The table below gives the volume per atom and density of 7 crystals that contain tellurium, which I calculated with optB86b-vdW in VASP. Unlike the other columns, the mean atomic mass is fixed by the formula.

<table>
<tr><th>crystal</th><th>structure</th><th>mean atomic mass (u)</th><th>volume per atom (Å³)</th><th>density (g/cm³)</th></tr>
<tr><td>BeTe</td><td>zinc blende</td><td>68.3</td><td>22.57</td><td>5.0</td></tr>
<tr><td>InTe</td><td>I4/mcm</td><td>121.2</td><td>31.86</td><td>6.3</td></tr>
<tr><td>InTe</td><td>rock salt</td><td>121.2</td><td>30.36</td><td>6.6</td></tr>
<tr><td>HgTe</td><td>zinc blende</td><td>164.1</td><td>35.71</td><td>7.6</td></tr>
<tr><td>HfTe2</td><td>CdI2 type</td><td>144.6</td><td>29.70</td><td>8.1</td></tr>
<tr><td>PdTe2</td><td>CdI2 type</td><td>120.5</td><td>24.65</td><td>8.1</td></tr>
<tr><td>PtTe2</td><td>CdI2 type</td><td>150.1</td><td>24.99</td><td>10.0</td></tr>
</table>

Of all entries, HgTe shows the largest volume per atom (35.71 Å³) and BeTe the smallest (22.57 Å³). On the whole, the volume per atom rises with the mean atomic mass, though not for every pair. The tendency does not hold for PtTe2 and InTe (I4/mcm). Although PtTe2 has the higher mean atomic mass, 150.1 u compared with 121.2 u, its volume per atom of 24.99 Å³ is smaller than the 31.86 Å³ of InTe (I4/mcm). Although the mean atomic mass of InTe (I4/mcm) (121.2 u) is close to that of PdTe2 (120.5 u), their values of volume per atom, 31.86 Å³ and 24.65 Å³, are well separated.